# Films that contain carbon: work function and density of states near the Fermi level

Here 6 films that contain carbon are set side by side by their work function and density of states near the Fermi level. Every value was computed with BEEF-vdW using VASP 6.6.1. These calculations started from structures already relaxed with r2SCAN.

| crystal | crystal structure | film | work function (eV) | DOS within 0.2 eV of the Fermi level (states/eV per atom) |
|---|---|---|---|---|
| TiMoC2(10-10) | R-3m | 4.4 Å | 4.6 | 0.541 |
| TiTaCN(11-20) | R3m | 4.6 Å | 4.1 | 0.507 |
| HfNb2MoC4(010) | C2/m | 7.9 Å | 4.0 | 0.531 |
| Zr3NbC2N2(11-20) | R-3m | 8.1 Å | 3.3 | 0.452 |
| Ta2AlC(10-10) | P6_3/mmc | 13.3 Å | 4.4 | 0.474 |
| Zr2TaSiC4(11-20) | P3m1 | 5.1 Å | 3.8 | 0.371 |

Zr3NbC2N2(11-20) has the smallest work function in the table (3.3 eV), and TiMoC2(10-10) the largest (4.6 eV). As a rule, crystals with a larger work function here also have a higher density of states near the Fermi level, though the pattern is not without exceptions. The comparison between Ta2AlC(10-10) and HfNb2MoC4(010) breaks the pattern. The work function is 4.4 eV for Ta2AlC(10-10) and 4.0 eV for HfNb2MoC4(010), but the density of states near the Fermi level of Ta2AlC(10-10), 0.474 states/eV per atom, is lower than the 0.531 states/eV per atom found for HfNb2MoC4(010).